## Mean nearest-neighbour distance and formation energy in crystals of space group Pmmm

For this comparison I took 12 crystals of space group Pmmm and calculated their mean nearest-neighbour distance and formation energy with PBE, using VASP. The mean atomic mass in the table follows from the formula alone, not from any calculation.

| crystal | mean nearest-neighbour distance (Å) | formation energy (eV/atom) | mean atomic mass (u) |
|---|---|---|---|
| Ta5Nb | 2.760 | 0.17 | 166.28 |
| HfTa3C4 | 2.245 | -0.76 | 96.17 |
| CsNaCd8As6 | 2.891 | -0.19 | 94.04 |
| MnCo4Pd2Pt | 2.629 | 0.03 | 87.32 |
| Zr2HfTaSi4 | 2.686 | -0.44 | 81.78 |
| Ni5Pt | 2.474 | -0.02 | 81.42 |
| Fe2Ni5Pt | 2.516 | -0.12 | 75.03 |
| HfTi2VSi4 | 2.587 | -0.42 | 54.69 |
| Nb3CN2 | 2.200 | -0.88 | 53.12 |
| W3MoO12 | 1.914 | -2.08 | 52.47 |
| CaPdSO | 2.303 | -1.15 | 48.64 |
| VAlB4 | 1.927 | -0.35 | 20.19 |

The mean nearest-neighbour distances range from 1.914 Å for W3MoO12 up to 2.891 Å for CsNaCd8As6. The mean atomic mass and the mean nearest-neighbour distance largely move in step: the higher the one, the larger the other, as a rule. The tendency does not hold for HfTa3C4 compared with HfTi2VSi4. Although the mean atomic mass of HfTa3C4 is higher (96.17 u against 54.69 u), its mean nearest-neighbour distance, 2.245 Å, is smaller than the 2.587 Å of HfTi2VSi4. I found another exception in Nb3CN2 and CaPdSO. Although Nb3CN2 has the higher mean atomic mass of the two, 53.12 u versus 48.64 u, its mean nearest-neighbour distance is smaller: 2.200 Å against 2.303 Å for CaPdSO.

Calculations like these cannot tell us whether all of these crystals can actually be made, and some of them exist only on paper.